**Volume per atom and density of crystals of space group P2/m, calculated values**

Calculated volume per atom and density of 12 crystals of space group P2/m are collected in the table. All values were obtained with PBEsol in Quantum ESPRESSO. Whether each of these crystals can be synthesised is not established by such calculations. Some of them exist only on paper.

```
crystal      volume per atom (Å³)  density (g/cm³)
Mg6ZnCdO8                    9.89             4.74
MnFe3                       10.77             8.57
YSc5N6                      11.67             4.71
Mn3CuF8                     12.29             4.28
HfTiO                       13.51             9.93
CoCuAg2                     13.95            10.06
FeSeS                       14.51             6.36
TaNb7P8                     15.87             7.05
TaNb3Se8                    21.25             7.11
CaZrCd4Sb4                  26.30             6.74
CaSc2Te2Se2                 27.49             4.69
GaAlSb2                     29.25             4.83
```

Values of the density lie between 4.28 g/cm³, for Mn3CuF8, and 10.06 g/cm³, for CoCuAg2. No systematic trend connects the volume per atom with the density in the table. Dividing the mean atomic mass by the volume per atom yields the density. Masses in u and volumes in Å³ give g/cm³ after multiplication by 1.6605.